This section collects volume per atom, formation energy, density and density of states near the Fermi level for 9 crystals of space group P4/mmm. All values are my own PBE results from VASP.

| crystal | volume per atom (Å³) | formation energy (eV/atom) | density (g/cm³) | DOS within 0.2 eV of the Fermi level (states/eV per atom) |
|---|---|---|---|---|
| Ba2NbAsO6 | 14.5 | −2.410 | 6.16 | 0.1 |
| Cs2AlAuI6 | 40.8 | −0.947 | 5.09 | 0.1 |
| HgZnTe2 | 26.7 | −0.068 | 8.10 | 0.5 |
| MoTeS6 | 29.9 | 0.461 | 2.89 | 0.6 |
| CaRuTeO2 | 18.2 | −0.852 | 5.50 | 0.7 |
| CuPbTe2 | 28.7 | 0.055 | 7.61 | 0.7 |
| CoNiSn2 | 16.0 | 0.088 | 9.21 | 0.7 |
| CaRhSO2 | 15.2 | −1.108 | 4.54 | 1.0 |
| Nd2VCrO6 | 11.5 | −2.743 | 7.02 | 1.5 |

Cs2AlAuI6 has the largest volume per atom in the table, at 40.8 Å³, and Nd2VCrO6 the smallest, at 11.5 Å³. As a rule, a larger volume per atom goes with a higher formation energy in this table, with some exceptions.

Cs2AlAuI6 and CoNiSn2 go against this: Cs2AlAuI6 has the larger volume per atom of the two (40.8 Å³ against 16.0 Å³), yet its formation energy is lower (−0.947 eV/atom against 0.088 eV/atom). Taking only the 4 crystals that contain oxygen, the mean volume per atom is 14.8 Å³, compared with 28.4 Å³ for all other entries.